## Calculated electron affinity and minimum direct gap of films with (11-20) faces

Using HSE06@PBE in GPAW 26.7.0, the electron affinity and minimum direct gap were calculated for 9 films with (11-20) faces, and these values make up the table below. For the structures, I used geometries that had been relaxed earlier with PBEsol.

| crystal | crystal structure | film | electron affinity (eV) | minimum direct gap (eV) |
|---|---|---|---|---|
| MgSiN2(11-20) | R3m | 6.2 Å | 2.86 | 2.989 |
| AlP(11-20) | wurtzite | 3.9 Å | 3.46 | 3.213 |
| LaAlH6(11-20) | R-3m | 6.4 Å | 2.44 | 3.882 |
| Si2Ge(11-20) | P3m1 | 7.8 Å, H-capped | 3.17 | 1.852 |
| La2O3(11-20) | P-3m1 | 7.8 Å | 0.99 | 4.166 |
| Si(11-20) | P6_3/mmc | 3.8 Å, H-capped | 2.25 | 3.943 |
| AlInO3(11-20) | R3m | 8.1 Å | 4.62 | 3.176 |
| LaYO3(11-20) | P3m1 | 7.6 Å | 1.07 | 4.573 |
| GeSe(11-20) | R3m | 11.7 Å | 4.03 | 1.066 |

The two ends of the range of minimum direct gap are LaYO3(11-20), with the largest minimum direct gap of 4.573 eV, and GeSe(11-20), with the smallest minimum direct gap of 1.066 eV. The minimum direct gap and the electron affinity appear to be inversely linked, since a larger minimum direct gap generally comes with a smaller electron affinity in this set. One exception can be seen when comparing AlP(11-20) with MgSiN2(11-20). Although AlP(11-20) has the larger minimum direct gap (3.213 eV against 2.989 eV), its electron affinity of 3.46 eV is larger than that of MgSiN2(11-20), which is 2.86 eV.